### Crystals with the zinc-blende structure: formation energy and volume per atom

Calculations with PET-OMat-S, run in UPET 0.3.1, supplied the formation energy and volume per atom of the 6 crystals with the zinc-blende structure collected in the table below. One column stands apart: the mean atomic mass is read off the formula, not obtained from the calculations.

| crystal | formation energy (eV/atom) | volume per atom (Å³) | mean atomic mass (u) |
|---|---|---|---|
| MnN | -0.40 | 9.96 | 34.5 |
| NbN | -0.71 | 13.72 | 53.5 |
| NiGe | 0.27 | 18.78 | 65.7 |
| BeTe | -0.38 | 22.75 | 68.3 |
| TaC | -0.11 | 14.13 | 96.5 |
| PdSb | -0.06 | 27.14 | 114.1 |

There is a general trend linking the two properties. Crystals whose volume per atom is larger mostly have a mean atomic mass that is higher too. NiGe and TaC go against the tendency: NiGe has the larger volume per atom of the two (18.78 Å³ against 14.13 Å³), while its mean atomic mass is lower (65.7 u against 96.5 u). The largest volume per atom in the table belongs to PdSb, at 27.14 Å³, while MnN sits at the other end with 9.96 Å³.